In the table I have put together the band gap, maximum zone-centre phonon frequency without LO shift, volume per atom and minimum optical phonon frequency of 8 crystals that contain indium. I calculated every value myself in VASP 6.6.1 at the r2SCAN level.

<table>
<tr><th>crystal</th><th>band gap (eV)</th><th>max. phonon at Γ, no LO shift (cm⁻¹)</th><th>volume per atom (Å³)</th><th>min. optical phonon at Γ (cm⁻¹)</th></tr>
<tr><td>Sc2Al2InN5 (R-3m)</td><td>1.81</td><td>734.1</td><td>10.437</td><td>114.33</td></tr>
<tr><td>LuInN2 (I4_1/amd)</td><td>1.55</td><td>511.7</td><td>13.134</td><td>117.74</td></tr>
<tr><td>In2O (Pn-3m)</td><td>0.00</td><td>326.3</td><td>21.253</td><td>-84.86</td></tr>
<tr><td>Al2InP3 (I-4m2)</td><td>1.88</td><td>439.6</td><td>22.083</td><td>90.96</td></tr>
<tr><td>In3BAs2P2 (Pmm2)</td><td>0.30</td><td>584.7</td><td>22.877</td><td>37.07</td></tr>
<tr><td>AlIn2P3 (Imm2)</td><td>1.82</td><td>422.2</td><td>23.784</td><td>72.27</td></tr>
<tr><td>AlIn3SbP3 (Amm2)</td><td>0.67</td><td>409.9</td><td>26.521</td><td>52.14</td></tr>
<tr><td>InCuTe2 (I-42d)</td><td>0.44</td><td>170.1</td><td>30.316</td><td>50.18</td></tr>
</table>

Of all the crystals in the table, InCuTe2 has the largest volume per atom (30.316 Å³) and Sc2Al2InN5 the smallest (10.437 Å³). Crystals with a larger volume per atom mostly have a lower maximum zone-centre phonon frequency without LO shift, though this is a tendency and not a strict rule. I noticed at least one case that does not fit. With 22.877 Å³, the volume per atom of In3BAs2P2 is larger than the 21.253 Å³ of In2O, but the maximum zone-centre phonon frequency without LO shift of In3BAs2P2 is higher, at 584.7 cm⁻¹ against 326.3 cm⁻¹.

The negative entries among the phonon frequencies are imaginary frequencies. Their presence tells me that this form of the structure is not stable.